Density, Debye temperature and elastic constant C11 for a set of crystals that contain ruthenium

The table below lists the density, Debye temperature and elastic constant C11 of 7 crystals that contain ruthenium, calculated with MACE-MPA-0 in MACE.

```
crystal,structure,density (g/cm³),elastic Debye temperature (K),C11 (GPa)
TaNbRuW,F-43m,14.2,369.9,492
SrRuO3,cubic perovskite,6.2,439.6,239
Al6Cu2Ru,I4/mmm,4.4,395.0,147
CaRu2PbO6,P4/mmm,7.2,361.0,219
Nb2AgRu,P4/mmm,9.6,311.4,235
CoRu2Sn,Heusler,10.8,358.8,252
RuWSi,half-Heusler,10.4,361.8,354
```

Of all crystals in the table, TaNbRuW has the highest density (14.2 g/cm³), and Al6Cu2Ru has the lowest density (4.4 g/cm³). Crystals with a higher elastic constant C11 tend to have a higher density as well. Not every pair fits. Take SrRuO3 (elastic constant C11 239 GPa, density 6.2 g/cm³) and CaRu2PbO6 (elastic constant C11 219 GPa, density 7.2 g/cm³): SrRuO3 has the higher elastic constant C11, yet its density is lower.